# Computed Young's modulus and elastic constant C12 of crystals that contain tellurium

For 8 crystals that contain tellurium, Young's modulus and elastic constant C12 were calculated with PBEsol in VASP 6.6.1 and are given in the table.

```
crystal                Young's modulus (GPa)  C12 (GPa)
TiOsTe (half-Heusler)                 172.15        135
Mg2TeSe (R-3m)                         92.03         32
Cd3TeSeS (P3m1)                        40.00         40
BaTe2S (P-42_1m)                       36.19         29
LiGaHg2Te4 (I-4)                       35.31         30
NbCu3Te4 (I-42m)                       25.07         58
Cs2HgTe (Heusler)                      17.75         12
HfSnTe4 (I-4)                          17.03         10
```

A tendency showed between elastic constant C12 and Young's modulus: the two mostly rose together. Against this tendency, NbCu3Te4 had a higher elastic constant C12 than Mg2TeSe (58 GPa and 32 GPa) but a lower Young's modulus (25.07 GPa and 92.03 GPa). At the top of the range in elastic constant C12 stood TiOsTe with 135 GPa, and at the bottom HfSnTe4 with 10 GPa.